The table below lists formation energy and maximum atomic spin moment for 8 crystals that contain nickel, calculated with PBE in VASP. The mean atomic mass column comes from the formulas, not from the calculations.

```
crystal        structure  mean atomic mass (u)  formation energy (eV/atom)  max. spin moment of an atom (μB)
MnFeNiPd            Ama2                  69.0                        0.00                              3.55
CaMg2Co6Ni3         R-3m                  51.5                       −0.02                              1.55
MnInNi2         P4_2/mmc                  71.8                       −0.06                              3.70
Mg2Mn2In7Ni11       C2/m                  73.1                       −0.07                              3.47
Al3Ni20B6          Fm-3m                  45.5                       −0.40                              0.00
YGa3NiGe            I4mm                  71.6                       −0.51                              0.00
LaGa2Ni3           P-62m                  75.7                       −0.52                              0.00
Al8CoNi7            Pmmm                  42.9                       −0.65                              0.51
```

On the whole, the maximum atomic spin moment rises with the formation energy: where the formation energy is higher, the maximum atomic spin moment is mostly larger too. Al3Ni20B6 and Al8CoNi7 go against this tendency. Al3Ni20B6 has the higher formation energy (−0.40 eV/atom against −0.65 eV/atom), yet its maximum atomic spin moment is smaller (0.00 μB against 0.51 μB). The mean maximum atomic spin moment is 3.57 μB for the 3 crystals that contain manganese and 0.41 μB for the rest.

It should be kept in mind that calculations like these do not show which of the crystals can be made. Some have so far been described only on paper.